Calculated values of the lattice parameter a and density are reported here for 11 crystals with the fcc structure. All calculations were carried out in UPET at the PET-OMAD-S level.

```
crystal	a (Å)	density (g/cm³)
Zr	4.462	6.8
Tl	4.847	11.9
Mo	3.959	10.3
K	6.575	0.9
Sb	4.713	7.7
Lu	4.762	10.8
Ta	4.173	16.5
In	4.678	7.4
Bi	4.937	11.5
Nb	4.170	8.5
Li	4.325	0.6
```

In this set, the density and the lattice parameter a appear to be unrelated. The lattice parameter a ranges from 3.959 Å for Mo to 6.575 Å for K.